## Films with (110) faces: density of states near the Fermi level and mean nearest-neighbour distance

Calculations with r2SCAN in the unnamed plane-wave code were carried out for 16 films with (110) faces. The table gives the resulting density of states near the Fermi level and mean nearest-neighbour distance.

```
crystal,crystal structure,film,DOS within 0.2 eV of the Fermi level (states/eV per atom),mean nearest-neighbour distance (Å)
PaSO(110),half-Heusler,8.4 Å,1.674,2.2911
Ti(110),fcc,12.9 Å,1.389,2.8149
Ti2TaBi(110),–,"12 Å, Bi at the surface",0.796,2.7993
Ta10CoRuW8(110),–,"9 Å, Co at the surface",0.786,2.6896
IrO2(110),I4_1/amd,8.2 Å,0.582,1.9229
Al2Ni3Pt(110),–,"12 Å, Pt at the surface",0.581,2.4297
Al3NiRu(110),I4mm,4.3 Å,0.534,2.4487
Al2RhRu(110),P4/mmm,8.4 Å,0.485,2.5482
AlNiCu2(110),F-43m,4.0 Å,0.480,2.4186
TiTaSi3Ge(110),–,"8 Å, Ge at the surface",0.466,2.5071
AlNi(110),CsCl type,12.1 Å,0.461,2.4473
IrRuSi2(110),–,"15 Å, Ru at the surface",0.426,2.4631
PdAsSe(110),–,"9 Å, Se at the surface",0.417,2.4088
FeCo(110),CsCl type,12.1 Å,0.362,2.4271
YBi(110),rock salt,6.6 Å,0.352,3.1083
Ti2CN(110),P4/mmm,10.7 Å,0.311,2.0727
```

No clear relation between the mean nearest-neighbour distance and the density of states near the Fermi level is apparent in this table. Although the mean nearest-neighbour distance is almost identical for Ti(110) and Ti2TaBi(110), at 2.8149 Å and 2.7993 Å, their density of states near the Fermi level differs markedly: 1.389 states/eV per atom against 0.796 states/eV per atom.